# Crystals that contain copper compared by density and volume per atom

For 10 crystals that contain copper, the density and volume per atom shown below come from calculations with PBE, run in VASP. Mean atomic mass comes straight from the formula rather than from the calculations.

| crystal | mean atomic mass (u) | density (g/cm³) | volume per atom (Å³) |
|---|---|---|---|
| CaCuH2 (P-4m2) | 26 | 3.8 | 11.5 |
| Cu4W (P6/mmm) | 88 | 6.9 | 21.0 |
| CuSi (P4/mmm) | 46 | 5.1 | 15.1 |
| Sc3Cu (I4/mmm) | 50 | 3.9 | 20.9 |
| YCuAs (P4/nmm) | 76 | 6.0 | 21.0 |
| Cu2IBr (Ima2) | 83 | 5.4 | 25.9 |
| CuO (wurtzite) | 40 | 5.7 | 11.6 |
| AlCu5 (P-62m) | 57 | 7.7 | 12.4 |
| AlCu (rock salt) | 45 | 4.7 | 16.1 |
| Cu3O2 (I4/mmm) | 45 | 6.1 | 12.2 |

Where the volume per atom is larger, the mean atomic mass is mostly higher too. AlCu and AlCu5 go against this tendency. AlCu has the larger volume per atom (16.1 Å³ against 12.4 Å³), yet its mean atomic mass is lower than that of AlCu5: 45 u compared with 57 u. Cu4W and Sc3Cu have nearly the same volume per atom, 21.0 Å³ and 20.9 Å³, but clearly different mean atomic masses: 88 u and 50 u.